### Maximum atomic spin moments across crystals that contain aluminium

For this table we took 12 crystals that contain aluminium and ran AM05 calculations in VASP to get their maximum atomic spin moments. Before any of this, the crystal structures had been relaxed with PBEsol. The mean atomic mass was simply worked out from each formula and was not part of the calculated results.

| crystal | structure | max. spin moment of an atom (μB) | mean atomic mass (u) |
|---|---|---|---|
| V3Al | Pm-3n | 0.217 | 44.95 |
| V2Zn3Al3 | C222 | 0.325 | 47.37 |
| Mn2AlB2 | Cmmm | 0.362 | 31.70 |
| Ti4Al6Co7 | Im-3m | 0.372 | 45.05 |
| Al4CoNi3 | Im-3m | 0.423 | 42.87 |
| AlRu2O4 | spinel | 0.495 | 41.87 |
| Ti2AlGaO6 | R3 | 0.870 | 28.84 |
| AlNi2O4 | spinel | 1.136 | 29.77 |
| V2Zn5Al | C222 | 1.666 | 56.97 |
| AlCo2O4 | spinel | 2.791 | 29.83 |
| MnAlBi2O6 | R3 | 3.564 | 59.59 |
| AlFe2O4 | spinel | 3.819 | 28.95 |

Of all the crystals, AlFe2O4 had the largest maximum atomic spin moment, 3.819 μB, and V3Al had the smallest maximum atomic spin moment, 0.217 μB. Between maximum atomic spin moment and mean atomic mass we found no clear relation in this table.